### Crystals that contain silver: calculated density of states near the Fermi level, formation energy and volume per atom

The table lists 6 crystals that contain silver with their density of states near the Fermi level, formation energy and volume per atom, calculated with PBEsol in the unnamed plane-wave code. The mean atomic mass is not a result of the calculations. It follows from the formula.

```
crystal     structure  DOS within 0.2 eV of the Fermi level (states/eV per atom)  formation energy (eV/atom)  mean atomic mass (u)  volume per atom (Å³)
Cu4Ag3Pt          R3m                                                      0.303                       0.046                    97                 13.94
Cu2Ag3         P4/nmm                                                      0.281                       0.034                    90                 14.53
Ag3AuPd3Sb       Pmmm                                                      0.336                      −0.197                   120                 16.31
CuAg5Sn2         Pmm2                                                      0.282                      −0.012                   105                 17.50
Ga3Ag2          P-3m1                                                      0.369                       0.045                    85                 18.30
Ag3Sn4         I4/mmm                                                      0.407                       0.011                   114                 22.11
```

- Among these crystals, Cu4Ag3Pt has the smallest volume per atom, 13.94 Å³, while that of Ag3Sn4 is largest, 22.11 Å³.
- Comparing any two crystals, the one with the larger volume per atom usually has the higher density of states near the Fermi level too.
- For Cu2Ag3 and Cu4Ag3Pt, the volume per atom is 14.53 Å³ and 13.94 Å³, and the density of states near the Fermi level is 0.281 states/eV per atom and 0.303 states/eV per atom. Here the crystal with the larger volume per atom has the lower density of states near the Fermi level, against the tendency.